The elastic constant C11, minimum optical phonon frequency and elastic constant C33 of crystals of space group P-62m, as calculated

For 19 crystals of space group P-62m, I calculated the elastic constant C11, minimum optical phonon frequency and elastic constant C33 with PET-OMAD-S in UPET 0.3.1, and the results are in the table below.

| crystal | C11 (GPa) | min. optical phonon at Γ (cm⁻¹) | C33 (GPa) |
|---|---|---|---|
| TaNb3V2N6 | 543 | 189.66 | 722.54 |
| Rh5Mo | 482 | 163.55 | 504.96 |
| Ta2WN3 | 509 | 149.86 | 668.72 |
| NaCaP | 77 | 129.39 | 95.96 |
| CaLiAs | 83 | 119.67 | 105.94 |
| Pd5Mo | 327 | 113.05 | 381.93 |
| NaSrP | 70 | 89.17 | 83.29 |
| Re3Sb2S3 | 316 | 88.53 | 145.67 |
| Hf3Ga2Cu4 | 201 | 85.91 | 187.23 |
| TaMoSi | 376 | 85.28 | 322.70 |
| Hf3Sb2S3 | 186 | 83.58 | 124.00 |
| Hf3Bi2S3 | 166 | 79.67 | 93.06 |
| CaInGe | 71 | 62.68 | 72.12 |
| HfAgSn | 130 | 45.32 | 138.07 |
| Mg4PBr5 | 38 | 41.28 | 75.85 |
| Lu3CuTe2S3 | 60 | 21.31 | 45.56 |
| YGaGe | 94 | -56.55 | 108.35 |
| Pt6Si2Sn | 221 | -90.63 | 209.63 |
| Re3S3N2 | 255 | -143.27 | 410.81 |

Crystals with a higher elastic constant C33 mostly have a higher elastic constant C11 as well, though not in every case. CaLiAs and Hf3Bi2S3 go the other way. The elastic constant C33 is 105.94 GPa for CaLiAs and 93.06 GPa for Hf3Bi2S3, so higher for CaLiAs, but the elastic constant C11 of CaLiAs is lower, 83 GPa against 166 GPa. Taking the 3 crystals that contain nitrogen, the mean elastic constant C33 is 600.69 GPa, against 168.39 GPa for the rest. The table lists phonon frequencies, with imaginary ones written as negative numbers. A negative value therefore tells us the structure is unstable in this form.